For 6 point defects in crystals that contain aluminium, the gap between filled and empty levels and maximum atomic spin moment were calculated with VASP 6.6.1 at the PBEsol level and are given in the table.

```
crystal  crystal structure                                                                      defect  gap between filled and empty levels (eV)  max. spin moment of an atom (μB)
MgAl2H8                  –                                           Cd-doped, sheet, cell of 44 atoms                                      1.47                             0.290
ZnAl2O4               Cmcm                                                  Cu-doped, cell of 42 atoms                                      0.83                             0.589
AlIn2N3               P3m1                                  In vacancy (site 3 of 4), cell of 35 atoms                                      0.02                             0.476
AlN                 Cmc2_1                           12.5% Cd, +3% biaxial strain in the (10-10) plane                                      0.00                             0.188
Al2AsP                 R3m         P vacancy, −1% biaxial strain in the (0001) plane, cell of 27 atoms                                      0.00                             0.047
Al3BN4               P-42m  Li interstitial, +2.4% biaxial strain in the (001) plane, cell of 33 atoms                                      0.00                             0.162
```

A larger maximum atomic spin moment usually goes together with a larger gap between filled and empty levels in this table. One exception is Cu-doped ZnAl2O4. Its maximum atomic spin moment is larger than that of Cd-doped MgAl2H8 (0.589 μB against 0.290 μB), but its gap between filled and empty levels, 0.83 eV, is smaller than that of Cd-doped MgAl2H8, 1.47 eV.